Computed bulk modulus and mean nearest-neighbour distance of crystals that contain oxygen

This file holds bulk modulus and mean nearest-neighbour distance for 9 crystals that contain oxygen. The values come from PBEsol calculations run in VASP.

| crystal | structure | bulk modulus (GPa) | mean nearest-neighbour distance (Å) |
|---|---|---|---|
| MgZnO2 | Cmmm | 122 | 1.9483 |
| ZrSiO4 | I4_1/amd | 221 | 1.7155 |
| Al3GaAg4O8 | R-3m | 168 | 1.9671 |
| SiPb3O | Pm-3m | 66 | 2.6539 |
| Bi2SeO2 | I4/mmm | 88 | 2.5043 |
| Ca2ZnO3 | P-3m1 | 133 | 2.2782 |
| MgSb2O6 | P-42_1m | 160 | 1.9471 |
| ZrSi2SnO8 | I-4m2 | 209 | 1.7163 |
| GaAu2BiO4 | P-3m1 | 118 | 2.0741 |

The bulk modulus is highest for ZrSiO4 and lowest for SiPb3O. The values are 221 GPa and 66 GPa. As a rule of thumb, a higher bulk modulus comes with a smaller mean nearest-neighbour distance in this table. Some crystals do not follow it. Compare Al3GaAg4O8 and MgZnO2. Al3GaAg4O8 has the higher bulk modulus, 168 GPa against 122 GPa. But its mean nearest-neighbour distance is larger, 1.9671 Å against 1.9483 Å.